Table 1 gives calculated values of band gaps for 11 crystals that contain arsenic. The calculations used GLLB-SC and were run in GPAW 26.7.0. Before these calculations, all structures had been relaxed with r2SCAN. The mean atomic mass is included for reference. It is obtained from the formula rather than computed.

\begin{tabular}{lrr}
\hline
crystal & mean atomic mass (u) & band gap (eV) \\
\hline
OsAs2 (Pnnm) & 113.4 & 1.20 \\
CdAs2 (I4\_122) & 87.4 & 0.52 \\
Cs4As3Cl3 (Cm) & 86.3 & 1.21 \\
Ga3InAs4 (P-43m) & 78.0 & 0.51 \\
Al2SbAs (P3m1) & 62.7 & 1.08 \\
Al2GaAs3 (Imm2) & 58.1 & 2.43 \\
KAs4IO6 (P6/mmm) & 46.8 & 4.25 \\
Sr6Li2SbAsO12 (R-3) & 42.2 & 6.18 \\
As2O3 (Fdd2) & 39.6 & 5.81 \\
LiMgAs (half-Heusler) & 35.4 & 2.63 \\
AlAsO4 (I-4) & 27.7 & 8.21 \\
\hline
\end{tabular}

Across the table, the band gap is largest for AlAsO4 and smallest for Ga3InAs4. The two values are 8.21 eV and 0.51 eV. In most cases, a larger band gap goes with a lower mean atomic mass. OsAs2 runs against this tendency when compared with Ga3InAs4. Its band gap is larger, with 1.20 eV as opposed to 0.51 eV. Its mean atomic mass, however, is higher, with 113.4 u as opposed to 78.0 u.